Computed degree of spin polarisation near the Fermi level and maximum atomic spin moment of crystals that contain vanadium

All values in the table come from LAK calculations in VASP, and they cover the degree of spin polarisation near the Fermi level and maximum atomic spin moment of 17 crystals that contain vanadium. Before these calculations, I relaxed the structures with PBEsol.

| crystal | structure | degree of spin polarisation (%) | max. spin moment of an atom (μB) |
|---|---|---|---|
| VMnSb2 | P-3m1 | 16 | 3.5 |
| VGeSnC | P3m1 | 48 | 2.5 |
| Nb2VN3 | I4/mmm | 4 | 1.9 |
| Li3VTe4 | Pm-3m | 82 | 3.4 |
| VPb2SbO6 | Amm2 | 85 | 1.6 |
| VPb2AsO6 | Pmm2 | 76 | 0.6 |
| HfV | WC type | 30 | 1.5 |
| Na2HfVO4 | P4/mmm | 70 | 2.3 |
| VPbO4 | Cmmm | 58 | 1.0 |
| VMnB2O6 | R-3 | 100 | 4.2 |
| VO2 | rutile | 100 | 1.1 |
| Rb2KVF6 | Fm-3m | 100 | 1.9 |
| VZn4N4 | P-43m | 100 | 1.1 |
| Sm2VZnO6 | P4/mmm | 86 | 5.1 |
| VAlSe3 | R32 | 98 | 2.0 |
| VNiSiGe | Pmn2_1 | 34 | 1.0 |
| HfVSiC | R3m | 13 | 0.8 |

Take VPb2SbO6 and Sm2VZnO6. Their degree of spin polarisation near the Fermi level is almost equal (85 % against 86 %), while their maximum atomic spin moment differs clearly (1.6 μB against 5.1 μB). The degree of spin polarisation near the Fermi level and the maximum atomic spin moment don't seem to be related in any clear way here. The 3 crystals that contain hafnium have a mean degree of spin polarisation near the Fermi level of 38 %, and the others one of 70 %.